## Crystals that contain aluminium: band gaps

The table below lists band gaps for 11 crystals that contain aluminium. These are calculated values, obtained with LDA using SIESTA. The atomic positions and cell shapes were taken from a prior PBEsol relaxation. The average atomic mass is just a consequence of the composition, so it is not an output of the calculations.

\begin{tabular}{lrrr}
\hline
crystal & structure & band gap (eV) & mean atomic mass (u) \\
\hline
AlN & rock salt & 4.39 & 20 \\
AlBN2 & Pmn2\_1 & 4.08 & 16 \\
AlH3 & Pnnm & 2.74 & 8 \\
ZrAl2PbO6 & Imm2 & 2.27 & 45 \\
Al4AsP3 & Pm & 1.32 & 34 \\
Al2InSbAs2 & Imm2 & 0.56 & 73 \\
AlNiCu2 & F-43m & 0.00 & 53 \\
AlW3 & Fm-3m & 0.00 & 145 \\
Al6Co2NiCuPt2 & Pmm2 & 0.00 & 66 \\
Al3NiRu2 & Cmmm & 0.00 & 57 \\
HfTa8AlC6 & P-6m2 & 0.00 & 108 \\
\hline
\end{tabular}

- If you take only the 3 crystals that contain nickel, their mean band gap is 0.00 eV. For the others it is 1.92 eV.
- Crystals with a higher mean atomic mass tend to have a smaller band gap, though this is a tendency rather than a strict rule.
- Al2InSbAs2 goes against this. Its mean atomic mass is higher than that of AlNiCu2 (73 u against 53 u), yet its band gap is larger (0.56 eV against 0.00 eV).